**Computed formation energy and maximum atomic spin moment of selected crystals of space group R-3m**

The table below lists the formation energy and maximum atomic spin moment of 13 crystals of space group R-3m, all calculated with PBEsol in Quantum ESPRESSO.

| crystal | formation energy (eV/atom) | max. spin moment of an atom (μB) |
|---|---|---|
| Co2RhRu | 0.1533 | 1.5 |
| CoCu3 | 0.0797 | 1.6 |
| MnFeCo3Pd3 | 0.0551 | 3.3 |
| CoNi2Cu2 | 0.0139 | 1.7 |
| Ni2PdPt | 0.0131 | 0.8 |
| MgMn2Ni4Si | −0.2278 | 3.2 |
| Ta2CrC2 | −0.3292 | 1.3 |
| BaNiSe2 | −0.7586 | 0.0 |
| Mn3CoO4 | −1.0651 | 3.8 |
| Mn3CuO4 | −1.0968 | 3.7 |
| Li3Fe3PtO8 | −1.3636 | 3.7 |
| Li2Cr3SeO8 | −1.8009 | 2.2 |
| TiNbO4 | −2.7029 | 0.4 |

The formation energy is highest for Co2RhRu, at 0.1533 eV/atom, and lowest for TiNbO4, at −2.7029 eV/atom. For these crystals, the formation energy and the maximum atomic spin moment seem to vary independently of each other. The 5 crystals that contain oxygen have a mean formation energy of −1.6059 eV/atom, whereas the others have a mean of −0.1251 eV/atom.